### Table of crystals of space group P3m1 that contain nitrogen: maximum zone-centre phonon frequency without LO shift, elastic constant C13 and elastic constant C33

Below, the maximum zone-centre phonon frequency without LO shift, elastic constant C13 and elastic constant C33 of 8 crystals of space group P3m1 that contain nitrogen are shown. These values were obtained from MACE-MPA-0 calculations in MACE.

```json
[
  {"crystal": "In6As5N", "max. phonon at Γ, no LO shift (cm⁻¹)": 509, "C13 (GPa)": 37, "C33 (GPa)": 105},
  {"crystal": "In6AsP2N3", "max. phonon at Γ, no LO shift (cm⁻¹)": 505, "C13 (GPa)": 50, "C33 (GPa)": 127},
  {"crystal": "Ga2InAsN2", "max. phonon at Γ, no LO shift (cm⁻¹)": 543, "C13 (GPa)": 58, "C33 (GPa)": 160},
  {"crystal": "EuSnN2", "max. phonon at Γ, no LO shift (cm⁻¹)": 521, "C13 (GPa)": 64, "C33 (GPa)": 65},
  {"crystal": "MgVN2", "max. phonon at Γ, no LO shift (cm⁻¹)": 583, "C13 (GPa)": 82, "C33 (GPa)": 307},
  {"crystal": "TiVCN", "max. phonon at Γ, no LO shift (cm⁻¹)": 658, "C13 (GPa)": 159, "C33 (GPa)": 493},
  {"crystal": "TaNb4CrN6", "max. phonon at Γ, no LO shift (cm⁻¹)": 567, "C13 (GPa)": 171, "C33 (GPa)": 673},
  {"crystal": "V3Al2MoN2", "max. phonon at Γ, no LO shift (cm⁻¹)": 559, "C13 (GPa)": 174, "C33 (GPa)": 348}
]
```

Crystals with a higher maximum zone-centre phonon frequency without LO shift mostly have a higher elastic constant C33 as well. This is a tendency, not a strict rule. Against this tendency, the elastic constant C33 of EuSnN2 (65 GPa) is lower than that of In6AsP2N3 (127 GPa), although EuSnN2 has a higher maximum zone-centre phonon frequency without LO shift (521 cm⁻¹ against 505 cm⁻¹).